Table of densities of states near the Fermi level for crystals of space group P4/mmm

This exercise uses 9 crystals of space group P4/mmm. Their densities of states near the Fermi level come from calculations with AM05 in Elk. All structures were first relaxed. This was done with PBE. The mean atomic mass was worked out from the formula. It is not a result of the calculations.

```json
[
  {"crystal": "MnGa", "DOS within 0.2 eV of the Fermi level (states/eV per atom)": 0.505, "mean atomic mass (u)": 62.3},
  {"crystal": "TiTaC2", "DOS within 0.2 eV of the Fermi level (states/eV per atom)": 0.301, "mean atomic mass (u)": 63.2},
  {"crystal": "IrRu", "DOS within 0.2 eV of the Fermi level (states/eV per atom)": 0.925, "mean atomic mass (u)": 146.6},
  {"crystal": "TiVC2", "DOS within 0.2 eV of the Fermi level (states/eV per atom)": 0.431, "mean atomic mass (u)": 30.7},
  {"crystal": "TiNb3Ru4", "DOS within 0.2 eV of the Fermi level (states/eV per atom)": 1.130, "mean atomic mass (u)": 91.4},
  {"crystal": "YPbPS", "DOS within 0.2 eV of the Fermi level (states/eV per atom)": 0.057, "mean atomic mass (u)": 89.8},
  {"crystal": "ZrNbN2", "DOS within 0.2 eV of the Fermi level (states/eV per atom)": 0.451, "mean atomic mass (u)": 53.0},
  {"crystal": "TiNbC2", "DOS within 0.2 eV of the Fermi level (states/eV per atom)": 0.324, "mean atomic mass (u)": 41.2},
  {"crystal": "HfTiC2", "DOS within 0.2 eV of the Fermi level (states/eV per atom)": 0.152, "mean atomic mass (u)": 62.6}
]
```

The density of states near the Fermi level ranges from 0.057 states/eV per atom for YPbPS to 1.130 states/eV per atom for TiNb3Ru4. Is the density of states near the Fermi level related to the mean atomic mass here? The table shows no clear link. TiNb3Ru4 and YPbPS are almost alike in mean atomic mass, with 91.4 u and 89.8 u. In density of states near the Fermi level they are clearly apart, with 1.130 states/eV per atom and 0.057 states/eV per atom. On average, the density of states near the Fermi level is 0.302 states/eV per atom for the crystals that contain carbon, of which there are 4. It is 0.614 states/eV per atom for the rest.